## Calculated density and mean nearest-neighbour distance for crystals that contain nitrogen

This table reports the density and mean nearest-neighbour distance of 12 crystals that contain nitrogen, calculated with PBE+D3(BJ) using SIESTA. Unlike the other columns, the mean atomic mass comes from the formula alone, not from the calculations.

| crystal | structure | density (g/cm³) | mean atomic mass (u) | mean nearest-neighbour distance (Å) |
|---|---|---|---|---|
| B3PN2 | Imm2 | 3.30 | 15 | 1.644 |
| AlBN2 | P-4m2 | 3.38 | 16 | 1.694 |
| Si2CN4 | Aea2 | 2.25 | 18 | 1.512 |
| Al2PN | P3m1 | 2.74 | 25 | 2.030 |
| MgGeN2 | R3m | 4.23 | 31 | 1.897 |
| Zn3GaBN4 | Cc | 5.00 | 37 | 1.772 |
| Si2GeSn3N8 | Pm | 5.08 | 43 | 1.855 |
| GaInN2 | Cm | 6.42 | 53 | 2.021 |
| Al2Ga2As3N | Cm | 4.52 | 54 | 2.206 |
| Ga2AsN | P-4m2 | 5.59 | 57 | 2.159 |
| AlIn7N8 | P-42m | 6.42 | 59 | 2.099 |
| InAgIN | I2_12_12_1 | 6.14 | 91 | 2.342 |

The 3 crystals that contain indium have a mean density of 6.33 g/cm³, compared with 4.01 g/cm³ for the rest. There is a general tendency for the mean atomic mass to be higher where the density is higher. One deviation concerns B3PN2 and Si2CN4, where the density is higher for B3PN2 (3.30 g/cm³, compared with 2.25 g/cm³ for Si2CN4) but the mean atomic mass of B3PN2 (15 u) is lower than that of Si2CN4 (18 u). The lower density of Si2CN4 compared with B3PN2 comes from the volume per atom, which is 13.12 Å³ against 7.67 Å³. This larger volume more than makes up for the heavier atoms of Si2CN4. A further counterexample is given by AlBN2 relative to Al2PN. Here the higher density belongs to AlBN2 (3.38 g/cm³ vs. 2.74 g/cm³), and yet AlBN2 has a lower mean atomic mass, 16 u as opposed to 25 u. Because density equals the mean atomic mass divided by the volume per atom, Al2PN can be less dense than AlBN2 while having heavier atoms. Each atom of Al2PN occupies 14.99 Å³ against 8.08 Å³, and this accounts for the difference.